For 10 point defects in crystals that contain hafnium, the table gives the change in volume per atom, density of states near the Fermi level and distance to the site's neighbours. These values come from calculations with PBEsol, carried out in VASP.

\begin{tabular}{lrrrrr}
\hline
crystal & crystal structure & defect & change in volume (\%) & DOS within 0.4 eV of the Fermi level (states/eV per atom) & mean distance to neighbours (Å) \\
\hline
Hf2TiC3 & Immm & 16.7\% N & -1.02 & 0.18 & 2.2519 \\
Hf2Al4C5 & R-3m & N-doped, cell of 33 atoms & -0.87 & 0.09 & 2.0477 \\
HfTiCN & P4/mmm & 12.5\% V, −1\% biaxial strain in the (001) plane & -0.15 & 0.30 & 2.1875 \\
Hf2Ta3C5 & I4/mmm & 10\% O & 0.02 & 0.32 & 2.2802 \\
HfNb5N6 & P-6m2 & 5.56\% O & 0.14 & 0.25 & 2.2424 \\
Hf4CN3 & C2/m & 6.25\% Zr & 0.27 & 0.26 & 2.2888 \\
HfTi3C2N2 & Pmmm & 25\% O & 0.50 & 0.28 & 2.2686 \\
HfCoNiSi2 & I-4m2 & 11.1\% Au & 1.59 & 0.62 & 2.3946 \\
HfTi2CN2 & Immm & 10\% Bi, −0.8\% biaxial strain in the (100) plane & 2.49 & 0.30 & 2.3223 \\
HfTi2N3 & P-3m1 & 8.33\% Se & 6.04 & 0.41 & 2.4357 \\
\hline
\end{tabular}

The highest density of states near the Fermi level in the table belongs to HfCoNiSi2 with 11.1% Au, at 0.62 states/eV per atom, and the lowest to N-doped Hf2Al4C5, at 0.09 states/eV per atom. On the whole, crystals with a higher density of states near the Fermi level also have a larger distance to the site's neighbours, though the pattern is not without exceptions. One exception is HfTiCN with 12.5% V compared with Hf4CN3 with 6.25% Zr. Although the density of states near the Fermi level of HfTiCN with 12.5% V is higher, at 0.30 states/eV per atom against 0.26 states/eV per atom, its distance to the site's neighbours of 2.1875 Å is smaller than the 2.2888 Å of Hf4CN3 with 6.25% Zr. Among the crystals, 7 contain carbon. Their mean density of states near the Fermi level is 0.25 states/eV per atom, whereas that of the others is 0.43 states/eV per atom.